**Results for crystals of space group P2/m: effective electron mass and band gap**

This table holds calculated values of the effective electron mass and band gap for 14 crystals of space group P2/m, obtained with r2SCAN in GPAW. We take the mean atomic mass directly from the formula rather than from the calculations.

```
crystal	electron mass (mₑ)	band gap (eV)	mean atomic mass (u)
CsKPtC2	0.27	0.81	78.2
ZrHfRu2N4	0.21	0.57	66.0
BaSrHfSnO6	0.37	4.25	61.8
Zr3HfSn4S16	0.26	0.69	60.0
LaScAg2O4	0.71	2.81	58.0
ZrHf2GeO8	0.57	3.19	54.1
AlCdS2Cl	0.28	1.80	47.8
Y3Sc2InN6	0.31	0.98	46.3
Ca4SnPbO8	0.45	2.51	43.9
YSc2InN4	0.33	1.22	43.7
SiSn3O8	0.25	2.25	42.7
AlInCu2O4	0.57	1.39	41.6
MgZn4CdO6	0.22	1.28	41.2
Mg7ZnO8	0.38	4.72	22.7
```

The effective electron mass is largest for LaScAg2O4, at 0.71 mₑ, and smallest for ZrHfRu2N4, at 0.21 mₑ. The table shows a general tendency for the effective electron mass to increase along with the band gap, although not in every case.

SiSn3O8 and Y3Sc2InN6 go against this tendency: SiSn3O8 has the larger band gap (2.25 eV against 0.98 eV), yet its effective electron mass is smaller (0.25 mₑ against 0.31 mₑ). Of the crystals in the table, 8 contain oxygen. Their mean effective electron mass is 0.44 mₑ, that of the others 0.28 mₑ.